The minimum direct gaps listed here for 12 crystals that contain barium are calculated values (HSE06@PBE, GPAW). Before the property calculations, each structure was relaxed with PBE. Mean atomic masses come from the chemical formulas, not from the calculations.

\begin{tabular}{lrrr}
\hline
crystal & structure & minimum direct gap (eV) & mean atomic mass (u) \\
\hline
Ba2TeO & P3m1 & 1.962 & 104.56 \\
BaS2 & Cmmm & 2.608 & 67.15 \\
Ba2S3 & I4\_1md & 2.638 & 74.17 \\
BaCaSn2O6 & P4/mmm & 3.279 & 51.08 \\
BaSrO2 & P4/mmm & 3.864 & 64.24 \\
Ba2CaWO6 & I4/m & 4.661 & 59.46 \\
Ba2LuNbO6 & Fm-3m & 4.831 & 63.85 \\
BaCSNCl & P2\_1/m & 5.357 & 46.17 \\
BaZrO2F2 & R3m & 6.156 & 49.76 \\
Ba3HfF10 & Pmmm & 7.850 & 55.75 \\
Ba3CaF8 & Pm-3m & 8.169 & 50.34 \\
BaSrF4 & R-3m & 8.640 & 50.16 \\
\hline
\end{tabular}

On the whole, the minimum direct gap is smaller for crystals whose mean atomic mass is higher. Not every pair fits. Although the mean atomic mass of Ba2LuNbO6 is higher than that of BaCaSn2O6 (63.85 u, 51.08 u), its minimum direct gap, 4.831 eV, is larger than the 3.279 eV of BaCaSn2O6. Crystals that contain fluorine (4 in the table) average 7.704 eV in minimum direct gap, while the others average 3.650 eV.